## On the density and volume per atom of crystals of space group Fm-3m that contain sulfur

The following table gathers calculated density and volume per atom for 10 crystals of space group Fm-3m that contain sulfur. The calculations were performed in UPET 0.3.1 at the PET-OMAD-S level.

| crystal | density (g/cm³) | volume per atom (Å³) |
|---|---|---|
| Cs2TaNbS6 | 5.3 | 22.96 |
| ScPb2AsS6 | 5.5 | 21.97 |
| WPb3S6 | 6.6 | 25.17 |
| Cd3WS6 | 5.2 | 22.76 |
| ScPb2BiS6 | 5.7 | 24.88 |
| La2TiFeS6 | 5.0 | 18.95 |
| Co9S8 | 5.8 | 13.15 |
| Ba2SbAsS6 | 4.6 | 24.01 |
| Ba3WS6 | 4.6 | 28.31 |
| Mg2ScTaS6 | 3.5 | 22.22 |

Of the crystals in the table, Ba3WS6 has the largest volume per atom, at 28.31 Å³, and Co9S8 the smallest, at 13.15 Å³. No evident connection between the density and the volume per atom emerges from these values. Dividing the mean atomic mass, in u, by the volume per atom, in Å³, and multiplying by 1.6605 gives the density in g/cm³. For the other crystals the mean volume per atom is 21.16 Å³, while for the 3 that contain tungsten it is 25.41 Å³. ScPb2BiS6 and Co9S8 have almost the same density (5.7 g/cm³ and 5.8 g/cm³), but clearly different volumes per atom: 24.88 Å³ and 13.15 Å³.